Using SIESTA with AM05, the Debye temperature, density of states near the Fermi level and elastic constant C11 were calculated for 13 crystals of two elements, and the results are collected below.

| crystal | structure | elastic Debye temperature (K) | DOS within 0.2 eV of the Fermi level (states/eV per atom) | C11 (GPa) |
|---|---|---|---|---|
| Ti2Ni | antifluorite | 164 | 1.7 | 178.33 |
| HfCu | CsCl type | 227 | 1.4 | 177.66 |
| SrMg | CsCl type | 225 | 0.8 | 30.26 |
| VN | rock salt | 846 | 0.8 | 683.56 |
| SrCd | CsCl type | 193 | 0.7 | 43.48 |
| LaS | rock salt | 314 | 0.6 | 215.26 |
| CaPd2 | cubic Laves | 310 | 0.5 | 153.55 |
| In2Ni | antifluorite | 266 | 0.5 | 150.94 |
| PtSb | NiAs type | 189 | 0.4 | 161.44 |
| SrPd2 | cubic Laves | 264 | 0.4 | 134.55 |
| NbO | Pm-3m | 668 | 0.4 | 589.05 |
| TaB | rock salt | 525 | 0.2 | 639.55 |
| InN | rock salt | 494 | 0.1 | 276.62 |

Among the crystals listed, VN has the highest Debye temperature (846 K) and Ti2Ni the lowest (164 K). A higher Debye temperature is, for the most part, accompanied by a higher elastic constant C11. SrPd2 and Ti2Ni run against this tendency. The Debye temperature of SrPd2 is higher (264 K against 164 K), yet its elastic constant C11 is lower (134.55 GPa against 178.33 GPa).